**Films that contain nitrogen: work function and density of states near the Fermi level**

The work function and density of states near the Fermi level of 10 films that contain nitrogen were calculated with PBE in GPAW and are tabulated below.

```
crystal          crystal structure                     film  work function (eV)  DOS within 0.2 eV of the Fermi level (states/eV per atom)
ZrWN2(11-20)                 P-6m2                    5.5 Å                3.18                                                      0.205
Ta5Nb2N7(11-20)                  –  10 Å, Nb at the surface                4.01                                                      0.442
Ta2NbN3(10-10)               P-62m                    8.9 Å                4.45                                                      0.524
HfTiN2(110)                 P4/mmm                    8.8 Å                2.33                                                      0.529
Nb4CN2(100)                 I4/mmm                    6.6 Å                3.43                                                      0.574
W3P2N(100)                       –    9 Å, N at the surface                4.68                                                      0.584
ZrN(110)                 rock salt                    4.9 Å                3.16                                                      0.629
Zr3Ti2N5(100)                 C2/m                    3.5 Å                3.27                                                      0.650
Ti4Al2CN(10-10)              P-3m1                   13.1 Å                3.77                                                      0.662
TiWN(11-20)                   P3m1                    4.5 Å                3.36                                                      0.671
```

Here work function gives no clear indication of density of states near the Fermi level. The highest density of states near the Fermi level, 0.671 states/eV per atom, belongs to TiWN(11-20), the lowest, 0.205 states/eV per atom, to ZrWN2(11-20). The mean density of states near the Fermi level is 0.628 states/eV per atom for the 4 crystals that contain titanium and 0.493 states/eV per atom for the remainder.